Band gaps for crystals of space group Cm that contain phosphorus

This page gathers band gaps for 8 crystals of space group Cm that contain phosphorus. None of these numbers are measured. They come from HSEsol calculations run in the unnamed plane-wave code. The geometries come from an earlier relaxation with PBEsol. The mean atomic mass column is not computed by the method. It is fixed by the formula of each crystal.

```
crystal        mean atomic mass (u)  band gap (eV)
AlIn4Sb2P3                    82.27            0.5
AlGa3SbAs2P                   67.34            1.1
Al2GaIn3As3P3                 65.49            1.3
Al2Ga2SbAs2P                  62.00            1.3
Al3GaSbAs2P                   56.66            1.4
Al3In2As2P3                   55.34            1.6
Al4SbAs2P                     51.31            1.4
Al2InAsP2                     50.94            2.1
```

- The largest band gap in the table belongs to Al2InAsP2 (2.1 eV). The smallest band gap belongs to AlIn4Sb2P3 (0.5 eV).
- Crystals with a larger band gap tend to have a lower mean atomic mass, though not in every case.
- Compare Al3In2As2P3 with Al4SbAs2P: Al3In2As2P3 has a larger band gap (1.6 eV versus 1.4 eV), and still its mean atomic mass of 55.34 u is higher than the 51.31 u of Al4SbAs2P.